For 10 crystals of space group Cc, band gap and formation energy were calculated with PBEsol in VASP 6.6.1 and are tabulated below.

```
crystal    band gap (eV)  formation energy (eV/atom)
Ba2SO                2.6                      -2.278
Na4SnO3              1.8                      -1.437
ThPbI2Br4            2.7                      -1.416
AlGaTeSeS            1.8                      -0.636
PdPtSiGe             0.0                      -0.604
Al2GaAs3             1.3                      -0.391
Hg4SiS6              0.4                      -0.315
AgHgAsS3             1.1                      -0.147
RuWN2                0.0                      -0.040
AlInBSb3             0.0                       0.183
```

Where the formation energy is higher, the band gap is usually smaller. Compared with PdPtSiGe, AgHgAsS3 has a higher formation energy, -0.147 eV/atom against -0.604 eV/atom, but a larger band gap, 1.1 eV against 0.0 eV.

With PBEsol, calculated band gaps usually come out smaller than measured.